## Calculated net spin moments per atom of crystals that contain sulfur

The 8 crystals that contain sulfur in the table below are compared by their net spin moments per atom, which were computed with GPAW 26.7.0 at the PW91 level. All calculations were done on structures that had previously been relaxed with PBE. While the other values come from the calculations, the mean atomic mass is fixed by the formula of each crystal.

```
crystal     structure  mean atomic mass (u)  net moment per atom (μB)
Cr2S3             R-3                 40.03                       0.0
KFeS2            C2/c                 39.77                       0.0
FeS       zinc blende                 43.95                       0.3
Mn3S4           Fd-3m                 41.86                       0.4
MnMoCS          P-6m2                 48.74                       0.6
TlFe3S3        P6_3/m                 66.87                       0.9
Fe3Bi3S8         R-3m                 75.07                       0.9
MnCdS2            R3m                 57.87                       1.2
```

The net spin moment per atom and the mean atomic mass appear to be linked, since a larger net spin moment per atom generally comes with a higher mean atomic mass in this set. One exception can be seen when comparing MnCdS2 with Fe3Bi3S8. Although MnCdS2 has the larger net spin moment per atom (1.2 μB against 0.9 μB), its mean atomic mass of 57.87 u is lower than that of Fe3Bi3S8, which is 75.07 u.